**Crystals that contain tin and their calculated effective hole mass, band gap and volume per atom**

The table below lists the effective hole mass, band gap and volume per atom of 9 crystals that contain tin, calculated at the MS2 level with VASP.

```
crystal	structure	hole mass (mₑ)	band gap (eV)	volume per atom (Å³)
Si5SnN8	Pm	1.312	3.26	11.240
TiSnO3	Amm2	0.433	1.15	12.352
TiSnPb2O6	Fm-3m	0.521	2.70	12.729
Si3SnO8	P3m1	2.173	3.47	19.340
Si3Ge5Sn2	I-4m2	0.119	0.42	24.029
Si3GeSn2	Imm2	0.153	0.63	25.167
SiSn3O8	P3m1	3.080	2.21	25.382
CsSnCl3	cubic perovskite	0.088	0.84	34.257
CsSnIBrCl	Pmmm	0.046	0.32	40.561
```

The largest band gap in the table is found for Si3SnO8, at 3.47 eV, and the smallest for CsSnIBrCl, at 0.32 eV. The band gap and the effective hole mass tend to increase together, so that crystals whose band gap is larger mostly show a larger effective hole mass. Not all pairs follow the trend. For Si5SnN8, the band gap is larger than for SiSn3O8 (3.26 eV against 2.21 eV), while the effective hole mass of Si5SnN8 (1.312 mₑ) is smaller than that of SiSn3O8 (3.080 mₑ). Averaged over the 4 crystals that contain oxygen, the band gap is 2.38 eV, compared with 1.09 eV for the others.